# Worked example: band gaps for crystals that contain silver

The band gaps of 10 crystals that contain silver are given below. These values come from calculations with rSCAN in Quantum ESPRESSO. The crystal structures were relaxed beforehand with PBE. The mean atomic mass is not a calculated result. It follows directly from the chemical formula.

```
crystal,mean atomic mass (u),band gap (eV)
TiAgRu2 (Heusler),89.5,0.0
AgCl (wurtzite),71.7,1.6
AgCl (rock salt),71.7,1.4
AgAuB4C4 (P2/m),39.6,0.0
LiAg3Br2Cl2 (P4mm),70.2,1.3
TaAgRu2 (Heusler),122.7,0.0
Rb2ScAgBr6 (Fm-3m),80.3,3.3
AgCl (CsCl type),71.7,1.1
Ag2CO3 (P2_1/m),46.0,0.7
AlAgB4C4 (P2/m),22.6,0.4
```

We look for a trend between the band gap and the mean atomic mass. This table shows none. Of the crystals in the table, 3 contain carbon. Their average band gap is 0.4 eV. For the remaining crystals the average is 1.2 eV.